**Density of states near the Fermi level and work function of films with (11-20) faces**

The table gives calculated density of states near the Fermi level and work function for 11 films with (11-20) faces. The calculations were done in VASP at the HSE06 level. For the crystal structures we relied on a previous relaxation done with r2SCAN.

| crystal | crystal structure | film | DOS within 0.2 eV of the Fermi level (states/eV per atom) | work function (eV) |
|---|---|---|---|---|
| ZnCuTe2(11-20) | P3m1 | 4.1 Å | 0.27 | 5.7 |
| AlB2(11-20) | P6/mmm | 7.5 Å | 0.15 | 5.0 |
| In2TeSe(11-20) | R-3m | 4.2 Å | 0.28 | 4.9 |
| InAgSe2(11-20) | R-3m | 5.9 Å | 0.14 | 4.9 |
| HfBe2(11-20) | P6/mmm | 5.6 Å | 0.47 | 4.4 |
| In3Pd2(11-20) | P-3m1 | 9.1 Å | 0.30 | 4.4 |
| ScAuSi(11-20) | P-6m2 | 4.2 Å | 0.51 | 4.3 |
| TiTaCN(11-20) | R3m | 6.1 Å | 0.26 | 3.8 |
| CaSi2(11-20) | R-3m | 7.7 Å | 0.17 | 3.5 |
| TaNbC(11-20) | P3m1 | 6.2 Å | 0.50 | 3.3 |
| BaSi2(11-20) | CdI2 type | 10.1 Å | 0.19 | 3.0 |

Knowing the work function of a crystal in this table does not tell us much about its density of states near the Fermi level.